Tabulated volume per atom, formation energy and density for crystals of space group P4/nmm that contain phosphorus

Calculated values of the volume per atom, formation energy and density are given below for 6 crystals of space group P4/nmm that contain phosphorus. They were obtained with r2SCAN, using VASP 6.6.1.

```
crystal	volume per atom (Å³)	formation energy (eV/atom)	density (g/cm³)
NaZnP	18.50	-0.5289	3.6
SrAlP	27.19	-0.7536	3.0
WPO5	11.45	-2.2750	6.1
MgAuP	17.81	-0.2630	7.8
La2PN	24.21	-1.5738	5.5
ZrNiP2	14.46	-1.0296	6.1
```

The density and the volume per atom are broadly related in the opposite sense, a higher density usually going with a smaller volume per atom. Comparison of MgAuP with WPO5 shows a departure from this pattern. The density of MgAuP is higher (7.8 g/cm³ compared with 6.1 g/cm³), whereas its volume per atom is larger (17.81 Å³ compared with 11.45 Å³). That MgAuP is denser than WPO5, although its atoms occupy more volume, is due to the greater mass of its atoms. On average they weigh 84 u, as against 42 u in WPO5. The values of the volume per atom extend from 11.45 Å³, obtained for WPO5, up to 27.19 Å³, obtained for SrAlP.